Calculations with VASP at the PBE level yielded the mean nearest-neighbour distance, surface energy and work function reported below for 10 films with (100) faces that contain tin.

```
crystal          crystal structure    film  mean nearest-neighbour distance (Å)  surface energy (J/m²)  work function (eV)
Sn(100)                     I4/mmm  10.9 Å                                 3.25                   0.36                4.01
CaSn(100)                     Cmcm   7.2 Å                                 3.06                   0.77                3.44
SnSb(100)                    I-4m2  12.1 Å                                 3.04                   0.28                4.17
Ag3Sn(100)                    Pmmn  12.2 Å                                 2.98                   0.57                4.39
CuAg2Sn(100)                Pmn2_1   9.5 Å                                 2.82                   0.59                4.45
CuAu3Sn4(100)                 C2/m   5.5 Å                                 2.70                   0.74                4.53
Cu2AuPdSn2(100)               I4mm   6.0 Å                                 2.67                   0.82                4.55
CaMg2Sn2S5(100)             I4/mmm   6.0 Å                                 2.64                   0.66                3.98
Si2SnC3(100)                  Imm2   4.9 Å                                 1.87                   2.36                4.86
Mg2SiSnN4(100)                 I-4   7.1 Å                                 1.86                   2.77                5.39
```

The work function ranges from 3.44 eV for CaSn(100) to 5.39 eV for Mg2SiSnN4(100). The work function tends to decrease as the mean nearest-neighbour distance increases, so that crystals whose mean nearest-neighbour distance is larger mostly show a smaller work function. This trend does not hold for every pair, however. Of Ag3Sn(100) and CaMg2Sn2S5(100), Ag3Sn(100) has the larger mean nearest-neighbour distance (2.98 Å against 2.64 Å), yet its work function (4.39 eV) is larger than that of CaMg2Sn2S5(100) (3.98 eV).